Project table of crystals of space group P-6m2 with mean nearest-neighbour distance and formation energy

We ran MACE-MPA-0 calculations in MACE on 10 crystals of space group P-6m2 and collected their mean nearest-neighbour distance and formation energy in the table below. No calculation is needed for the mean atomic mass: it follows from the chemical formula.

| crystal | mean nearest-neighbour distance (Å) | mean atomic mass (u) | formation energy (eV/atom) |
|---|---|---|---|
| Li2NbAgO4 | 2.02 | 35 | -1.6724 |
| TbSnAs | 2.95 | 118 | -0.5086 |
| Pb6TeSe4S | 3.03 | 143 | -0.4307 |
| Al3Rh | 2.58 | 46 | -0.4113 |
| SrAlSi | 2.77 | 48 | -0.4106 |
| TaNbCo6 | 2.50 | 78 | -0.1853 |
| YMn6GeSn5 | 2.74 | 83 | -0.1809 |
| SrLi4CS | 2.31 | 23 | -0.0732 |
| IrRu3 | 2.66 | 124 | -0.0136 |
| LuY | 3.44 | 132 | 0.0059 |

There is a rough trend in the table: a larger mean nearest-neighbour distance mostly comes with a higher mean atomic mass. An exception to watch for is SrAlSi. Its mean nearest-neighbour distance of 2.77 Å is above the 2.66 Å of IrRu3, and still its mean atomic mass (48 u) is lower than that of IrRu3 (124 u). The largest mean nearest-neighbour distance belongs to LuY, with 3.44 Å, and the smallest mean nearest-neighbour distance to Li2NbAgO4, with 2.02 Å.